# Table of density of states near the Fermi level and work function for films with (110) faces

This table covers 18 films with (110) faces. For each, it gives the density of states near the Fermi level and work function. We calculated them with r2SCAN in the unnamed code. All structures were first relaxed with PBEsol. The calculations here used those structures.

<table>
<tr><th>crystal</th><th>crystal structure</th><th>film</th><th>DOS within 0.2 eV of the Fermi level (states/eV per atom)</th><th>work function (eV)</th></tr>
<tr><td>BaSrCa8(110)</td><td>P4/m</td><td>18.6 Å</td><td>1.26</td><td>2.773</td></tr>
<tr><td>V5S4(110)</td><td>I4/m</td><td>6.3 Å</td><td>0.96</td><td>3.566</td></tr>
<tr><td>Ni5Pt2W3(110)</td><td>–</td><td>9 Å, Pt at the surface</td><td>0.94</td><td>4.942</td></tr>
<tr><td>FeCo2Pt(110)</td><td>Pmmm</td><td>8.4 Å</td><td>0.81</td><td>4.999</td></tr>
<tr><td>MnFe2Co(110)</td><td>P4/mmm</td><td>5.9 Å</td><td>0.75</td><td>4.775</td></tr>
<tr><td>Ta2V3CN4(110)</td><td>I4/mmm</td><td>4.2 Å</td><td>0.66</td><td>3.264</td></tr>
<tr><td>TiTaC(110)</td><td>Imma</td><td>6.5 Å</td><td>0.57</td><td>3.962</td></tr>
<tr><td>Fe2CoNiB2(110)</td><td>Fmm2</td><td>5.3 Å</td><td>0.53</td><td>4.314</td></tr>
<tr><td>Al5Cu3Ru2(110)</td><td>C2/m</td><td>4.0 Å</td><td>0.52</td><td>4.550</td></tr>
<tr><td>TiVGe4(110)</td><td>F222</td><td>4.2 Å</td><td>0.45</td><td>4.518</td></tr>
<tr><td>LaIrP(110)</td><td>I4_1md</td><td>7.3 Å</td><td>0.44</td><td>3.391</td></tr>
<tr><td>FeCo(110)</td><td>CsCl type</td><td>7.9 Å</td><td>0.43</td><td>4.949</td></tr>
<tr><td>Ta5As4(110)</td><td>I4/m</td><td>6.9 Å</td><td>0.42</td><td>3.929</td></tr>
<tr><td>Nb5CN4(110)</td><td>I4/m</td><td>9.9 Å</td><td>0.41</td><td>3.092</td></tr>
<tr><td>FeCoB(110)</td><td>Fmmm</td><td>3.6 Å</td><td>0.37</td><td>4.247</td></tr>
<tr><td>HfTiSi4(110)</td><td>F222</td><td>4.2 Å</td><td>0.36</td><td>3.568</td></tr>
<tr><td>Sr3Zn4Sb4(110)</td><td>Immm</td><td>6.6 Å</td><td>0.29</td><td>3.075</td></tr>
<tr><td>ZrHf4C5(110)</td><td>C2/m</td><td>12.3 Å</td><td>0.17</td><td>3.673</td></tr>
</table>

The work function and the density of states near the Fermi level appear unrelated in this table. Of all crystals here, FeCo2Pt(110) has the largest work function, with 4.999 eV. At the other end is BaSrCa8(110), with 2.773 eV.

The 5 crystals that contain iron have a mean work function of 4.657 eV. The others have a mean of 3.716 eV. V5S4(110) and HfTiSi4(110) match closely in work function (3.566 eV, 3.568 eV). Yet the density of states near the Fermi level of V5S4(110) is 0.96 states/eV per atom, while that of HfTiSi4(110) is 0.36 states/eV per atom.